We calculated the mean nearest-neighbour distance and work function of 10 films with (001) faces that contain tin. The calculations used PBE and were run in Quantum ESPRESSO.

| crystal | crystal structure | film | mean nearest-neighbour distance (Å) | work function (eV) |
|---|---|---|---|---|
| Ca2Sn(001) | Pnma | 14.4 Å | 3.2127 | 3.2 |
| Sn(001) | – | 8 Å, Sn at the surface | 3.0846 | 3.9 |
| Au3Sn8Pb4(001) | – | 10 Å, Pb at the surface | 2.8445 | 3.9 |
| In4Au3Sn8(001) | – | 10 Å, In at the surface | 2.7928 | 3.8 |
| CuAuSn(001) | I4/mmm | 19.4 Å | 2.7429 | 4.5 |
| SnP(001) | rock salt | 16.8 Å | 2.7389 | 4.3 |
| ScSn2S3(001) | – | 8 Å, Sn at the surface | 2.6717 | 3.5 |
| Cu4SnSb(001) | – | 12 Å, Sn at the surface | 2.6145 | 4.3 |
| Ni2CuSn(001) | Cmcm | 6.5 Å | 2.5707 | 4.6 |
| ZrSnO4(001) | I4_1/amd | 6.9 Å | 2.0364 | 6.7 |

The mean nearest-neighbour distance ranges from 2.0364 Å for ZrSnO4(001) to 3.2127 Å for Ca2Sn(001). As a tendency, the work function is smaller in crystals whose mean nearest-neighbour distance is larger. An exception to the trend: Sn(001) has a larger mean nearest-neighbour distance than ScSn2S3(001) (3.0846 Å against 2.6717 Å), but a larger work function (3.9 eV against 3.5 eV).